**Table of band gap and density: crystals that contain barium**

This table collects 12 crystals that contain barium. Their band gap and density were calculated with VASP at the PBEsol level. No calculation was needed for the mean atomic mass, because it is set by the formula of each crystal.

```
crystal     structure  band gap (eV)  mean atomic mass (u)  density (g/cm³)
Ba3HfNb2O9     P4/mmm          0.000                    61             7.41
Ba2PrCu3O7       Pmmm          0.000                    55             6.92
BaO2         I4_1/amd          0.000                    56             3.94
BaPd             Cmcm          0.000                   122             7.01
Ba3Zr2Te7      I4/mmm          0.000                   124             5.67
BaCaIrO4         I4mm          0.000                    62             7.47
K5Ba2Sb3       I4/mmm          0.570                    84             3.21
BaBiBrO2         I4mm          1.704                    92             6.84
Ba3PbO4          Amm2          1.762                    85             7.08
BaPtO3         P6_3mc          1.980                    76             8.23
Ba2SrZr3O9     P4/mmm          3.150                    52             5.95
BaGeH2O4        I-42d          4.304                    34             4.58
```

If you sort by density, BaPtO3 comes out on top with 8.23 g/cm³, while K5Ba2Sb3 sits at the bottom with 3.21 g/cm³. For these crystals, density and mean atomic mass vary largely independently of each other. Ba2PrCu3O7 and BaPd have nearly the same density (6.92 g/cm³ and 7.01 g/cm³), but their mean atomic masses clearly differ: 55 u against 122 u.